Table of density and volume per atom for crystals of three elements

The table lists the density and volume per atom of 11 crystals of three elements, calculated with PBEsol in VASP 6.6.1. The mean atomic mass in the table is fixed by the formula of each crystal, so no calculation is needed for it.

| crystal | structure | mean atomic mass (u) | density (g/cm³) | volume per atom (Å³) |
|---|---|---|---|---|
| CsPbBr3 | I4/mcm | 116 | 4.9 | 39 |
| KSnBr5 | P1 | 80 | 3.7 | 36 |
| CsPb2Br5 | I4/mcm | 118 | 5.9 | 33 |
| SnPbSe2 | Imma | 121 | 7.3 | 27 |
| NbHg2Sb3 | P2_1 | 143 | 9.9 | 24 |
| LiTlS2 | P-4m2 | 69 | 4.9 | 23 |
| Bi2S2O | P4/nmm | 100 | 7.7 | 21 |
| Nb4GaSe8 | F-43m | 83 | 6.4 | 21 |
| Mg2PCl | R-3m | 29 | 2.4 | 20 |
| ScAl2As3 | Immm | 54 | 4.7 | 19 |
| VWC2 | R-3m | 65 | 11.3 | 10 |

As a tendency, a higher mean atomic mass goes with a larger volume per atom. A few crystals may depart from it. Compare NbHg2Sb3 with CsPbBr3: the mean atomic mass is higher for NbHg2Sb3 (143 u) than for CsPbBr3 (116 u), while the volume per atom of NbHg2Sb3 (24 Å³) is smaller than that of CsPbBr3 (39 Å³). This is an exception to the tendency. The largest volume per atom belongs to CsPbBr3, at 39 Å³. The smallest volume per atom belongs to VWC2, at 10 Å³. The 3 crystals that contain bromine have a mean volume per atom of 36 Å³. For the others, the mean is 21 Å³.